**Calculated density of states near the Fermi level and work function of films with (10-10) faces**

The table collects PBEsol results from VASP for the density of states near the Fermi level and work function of 15 films with (10-10) faces. Before these calculations, the crystal structures are relaxed with PBE.

```
crystal          crystal structure                     film  DOS within 0.2 eV of the Fermi level (states/eV per atom)  work function (eV)
Ti(10-10)                      hcp                   12.7 Å                                                       1.59               3.950
MoP(10-10)                       –   14 Å, P at the surface                                                       0.53               4.841
NbN(10-10)               NiAs type                   10.3 Å                                                       0.51               3.763
FeSi(10-10)              NiAs type                    7.2 Å                                                       0.94               4.670
Cu3Sn(10-10)              P6_3/mmc                    9.7 Å                                                       0.38               4.415
Zr2WN3(10-10)                    –    8 Å, W at the surface                                                       0.63               4.147
Al6CuPt2(10-10)              P-3m1                   10.8 Å                                                       0.41               4.365
InSn(10-10)              NiAs type                   15.9 Å                                                       0.57               4.073
Ru(10-10)                      hcp                   18.8 Å                                                       1.10               4.894
K(10-10)                  P6_3/mmc                    4.1 Å                                                       0.82               2.361
PtTe2(10-10)                     –  10 Å, Te at the surface                                                       0.48               4.896
HfN(10-10)               NiAs type                   10.9 Å                                                       0.39               3.800
Pt3Te4S2(10-10)                  –   10 Å, S at the surface                                                       0.63               5.726
Fe2Ni(10-10)                 P-3m1                   10.5 Å                                                       1.12               4.297
TaMoN2(10-10)                P-3m1                   10.0 Å                                                       0.42               4.308
```

The density of states near the Fermi level and the work function show no clear relation in this table. The mean work function is 4.996 eV among the 3 crystals that contain platinum and 4.127 eV among the others.